Films with (010) faces compared by mean nearest-neighbour distance and surface energy

Here are 12 films with (010) faces, with their mean nearest-neighbour distance and surface energy as calculated with MACE-MPA-0 using MACE 0.3.16.

\begin{tabular}{lrrrr}
\hline
crystal & crystal structure & film & mean nearest-neighbour distance (Å) & surface energy (J/m²) \\
\hline
TaW(010) & Cmmm & 6.9 Å & 2.7687 & 2.83 \\
PdRuGe2(010) & Pmn2\_1 & 17.4 Å & 2.5035 & 1.56 \\
ZrTiSi4(010) & Amm2 & 7.2 Å & 2.4941 & 1.96 \\
PdSe2(010) & Pa-3 & 6.3 Å & 2.4528 & 0.17 \\
HfTiS4(010) & Pc & 18.6 Å & 2.4202 & 0.88 \\
Ni2SiGe(010) & Pmn2\_1 & 5.3 Å & 2.3468 & 1.50 \\
HfNbO4(010) & Pmmn & 5.4 Å & 2.0978 & 1.35 \\
YWO4(010) & Cmmm & 10.3 Å & 2.0380 & 0.67 \\
ZrHfO4(010) & Pc & 5.1 Å & 2.0249 & 1.30 \\
MgZnCdO3(010) & Cm & 5.0 Å & 1.9587 & 0.97 \\
MgZnO2(010) & Pmc2\_1 & 11.4 Å & 1.9440 & 0.94 \\
ZnSiN2(010) & Pna2\_1 & 15.6 Å & 1.8082 & 2.05 \\
\hline
\end{tabular}

Looking at surface energy alone, TaW(010) leads with 2.83 J/m², and PdSe2(010) trails with 0.17 J/m². Whatever connection there may be between surface energy and mean nearest-neighbour distance, it does not show up in these numbers.